# Gap between filled and empty levels and defect formation energy calculated for point defects in crystals that contain selenium

This table reports the gap between filled and empty levels and defect formation energy of 7 point defects in crystals that contain selenium, calculated with PBE using VASP.

```
crystal,crystal structure,defect,gap between filled and empty levels (eV),defect formation energy (eV)
Zn2Cd3HgSe6,P3m1,"Cd vacancy (site 3 of 3), cell of 35 atoms",0.00,3.1
NaBiTeSe,R3m,"Na vacancy, cell of 27 atoms",0.00,2.5
Cd3Hg2SeS4,R3m,"Se-on-S antisite (site 3 of 4), cell of 30 atoms",0.04,-0.1
Cd3TeSeS,P3m1,"Te-on-S antisite (site 2 of 2), cell of 36 atoms",0.14,0.3
Zn4Cd3HgSe8,R3m,"Cd interstitial, cell of 33 atoms",0.14,1.5
Zn2TeSe,P3m1,"Te vacancy, cell of 35 atoms",0.78,2.6
ZnHgSeS,R3m,"Se vacancy, cell of 27 atoms",0.80,1.8
```

No clear relation between the gap between filled and empty levels and the defect formation energy is apparent in this table. For each defect, the energy refers to a neutral defect and to atoms exchanged with the pure elements.